**Crystals of four elements and their calculated minimum direct gaps**

We take 13 crystals of four elements and compare their minimum direct gaps, calculated with revPBE using GPAW. Structure relaxation was done first, with PBE+D3(BJ), and the values here build on those structures. Mean atomic mass is read off the composition, so it is not a result of the runs. Whether all of these crystals can be made is not something these calculations show. Some exist only on paper so far.

\begin{tabular}{lrr}
\hline
crystal & minimum direct gap (eV) & mean atomic mass (u) \\
\hline
Bi4Te3Se2S (Pm) & 0.6 & 141 \\
Hg3AsSe4I (P6\_3mc) & 1.3 & 124 \\
SrPbAsI (Pmm2) & 1.2 & 124 \\
SrPbAsBr (Pmm2) & 1.2 & 112 \\
HfPtSe2S2 (P2/m) & 0.4 & 99 \\
HfSnSe3S (P3m1) & 1.0 & 94 \\
WMoTeS3 (P3m1) & 0.8 & 84 \\
Hf2PtSnS8 (P2/m) & 0.7 & 77 \\
GeSn2Se3S3 (P3m1) & 0.8 & 71 \\
TiSn2Se3S3 (P3m1) & 0.3 & 69 \\
LuScBr2O2 (P4mm) & 3.9 & 69 \\
Hf2TiSnS8 (P2/m) & 0.6 & 65 \\
HfTiN2Cl2 (P2\_1/m) & 1.0 & 54 \\
\hline
\end{tabular}

Plot mean atomic mass against minimum direct gap for this set and you get a scatter without an obvious trend.